A table of crystals that contain nickel and their minimum optical phonon frequency, density of states near the Fermi level and maximum zone-centre phonon frequency without LO shift

This table collects 11 crystals that contain nickel together with their minimum optical phonon frequency, density of states near the Fermi level and maximum zone-centre phonon frequency without LO shift. The values come from calculations with PBEsol, run in the unnamed code.

```
crystal              min. optical phonon at Γ (cm⁻¹)  DOS within 0.2 eV of the Fermi level (states/eV per atom)  max. phonon at Γ, no LO shift (cm⁻¹)
Ni4AgSn2Sb (I4/mmm)                           −101.7                                                      0.666                                 218.5
Hf2Ni3S2 (R-3m)                                −56.0                                                      0.677                                 346.8
NiIrSn4 (P4/mmm)                                81.2                                                      0.329                                 185.5
CoNiPtRu (P4mm)                                105.9                                                      1.242                                 264.1
Al3NiCuPt (Amm2)                               106.5                                                      0.326                                 369.0
V3Ni2 (I4/mmm)                                 116.4                                                      0.913                                 315.1
Al3NiCu2 (P4/mmm)                              121.8                                                      0.227                                 351.3
Ta2Al3Ni (R-3m)                                124.4                                                      0.527                                 554.1
Ni3Pd (Cu3Au type)                             171.6                                                      1.611                                 277.3
NiSi (Pmmn)                                    181.1                                                      0.270                                 413.5
CoNiO2 (R-3m)                                  189.6                                                      0.541                                 723.7
```

Crystals with a higher maximum zone-centre phonon frequency without LO shift mostly have a higher minimum optical phonon frequency as well. Al3NiCuPt and Ni3Pd go against this. With 369.0 cm⁻¹, Al3NiCuPt has the higher maximum zone-centre phonon frequency without LO shift (for Ni3Pd it is 277.3 cm⁻¹), but the minimum optical phonon frequency of Al3NiCuPt, 106.5 cm⁻¹, is lower than that of Ni3Pd, 171.6 cm⁻¹. A similar maximum zone-centre phonon frequency without LO shift does not mean a similar minimum optical phonon frequency: Hf2Ni3S2 and Al3NiCu2 have 346.8 cm⁻¹ and 351.3 cm⁻¹, but −56.0 cm⁻¹ and 121.8 cm⁻¹. Phonon tables like this one list imaginary frequencies as negative values. Whenever one appears, the structure is not stable in this form.